# Distance to the site's neighbours, change in volume per atom and density of states near the Fermi level of point defects in crystals that contain silicon

For each of 14 point defects in crystals that contain silicon, the table gives distance to the site's neighbours, change in volume per atom and density of states near the Fermi level. These are PBE results obtained with VASP.

```
crystal    crystal structure                      defect  mean distance to neighbours (Å)  change in volume (%)  DOS within 0.4 eV of the Fermi level (states/eV per atom)
Si3GeC2                 Imm2                       10% P                             2.26                 4.448                                                        0.1
Si3C                    P3m1   N-doped, cell of 36 atoms                             2.05                 0.270                                                        0.2
Si2C                    C2/m                    12.5% As                             2.15                 2.518                                                        0.2
WSiGe                   I4mm  Ga-doped, cell of 27 atoms                             2.70                -0.019                                                        0.2
HfTiSi4                 Amm2                       5% Ga                             2.68                 0.487                                                        0.3
TiNbSi4                 F222                    16.7% Zr                             2.90                 1.310                                                        0.3
CoPdSi4               P4/mmm                      25% Cu                             2.43                 1.973                                                        0.3
Si5Ge3Sn2                R3m                      20% Mn                             2.36               -12.576                                                        0.4
Sc4Ir7Si6              Im-3m  Ge-doped, cell of 34 atoms                             2.58                 0.438                                                        0.4
VSi2                  P6_422                    11.1% Ti                             2.62                 1.139                                                        0.4
VSiC2                   P3m1                     12.5% P                             2.27                 6.091                                                        0.5
TiSi2                   Fddd                      25% Ga                             2.72                 4.370                                                        0.5
MoSiC2                 P-4m2   P-doped, cell of 32 atoms                             1.83                -2.047                                                        0.6
Co2Si                   Pnma  Al-doped, cell of 24 atoms                             2.45                 0.850                                                        1.0
```

Of the crystals listed, VSiC2 with 12.5% P has the largest change in volume per atom and Si5Ge3Sn2 with 20% Mn the smallest. The data show no clear dependence of density of states near the Fermi level on change in volume per atom. Although Si3GeC2 with 10% P and TiSi2 with 25% Ga are nearly equal in change in volume per atom, at 4.448 % and 4.370 %, their density of states near the Fermi level differs clearly, at 0.1 states/eV per atom and 0.5 states/eV per atom. Mean change in volume per atom: -2.716 % for the 3 crystals that contain germanium, 1.582 % for the rest.